# The maximum atomic spin moment and formation energy of crystals of four elements from calculation

This table holds calculated maximum atomic spin moment and formation energy for 10 crystals of four elements. The calculations used r2SCAN and were run in VASP 6.6.1.

<table>
<tr><th>crystal</th><th>structure</th><th>max. spin moment of an atom (μB)</th><th>formation energy (eV/atom)</th></tr>
<tr><td>LiVPO5</td><td>Pnma</td><td>1.01</td><td>−2.635</td></tr>
<tr><td>Ti2TaRuO8</td><td>Pmmm</td><td>0.97</td><td>−2.735</td></tr>
<tr><td>CaMnPF</td><td>P4/nmm</td><td>3.39</td><td>−2.102</td></tr>
<tr><td>HfTi2VO8</td><td>C222</td><td>0.94</td><td>−3.278</td></tr>
<tr><td>AlGaFe4O8</td><td>F-43m</td><td>3.92</td><td>−1.980</td></tr>
<tr><td>Al2Co3Ni2Cu3</td><td>Pm</td><td>2.03</td><td>0.047</td></tr>
<tr><td>La2AlRuO6</td><td>R-3</td><td>0.74</td><td>−3.029</td></tr>
<tr><td>LaFeBi2O6</td><td>R3</td><td>4.08</td><td>−1.916</td></tr>
<tr><td>MnPbPF</td><td>P4/nmm</td><td>3.28</td><td>−1.081</td></tr>
<tr><td>Ba2LuRuO6</td><td>Fm-3m</td><td>2.04</td><td>−2.798</td></tr>
</table>

Crystals with a higher formation energy mostly have a larger maximum atomic spin moment as well. The tendency does not hold for Al2Co3Ni2Cu3 and CaMnPF. With 0.047 eV/atom against −2.102 eV/atom, Al2Co3Ni2Cu3 has the higher formation energy, but its maximum atomic spin moment, 2.03 μB, is smaller than that of CaMnPF, 3.39 μB.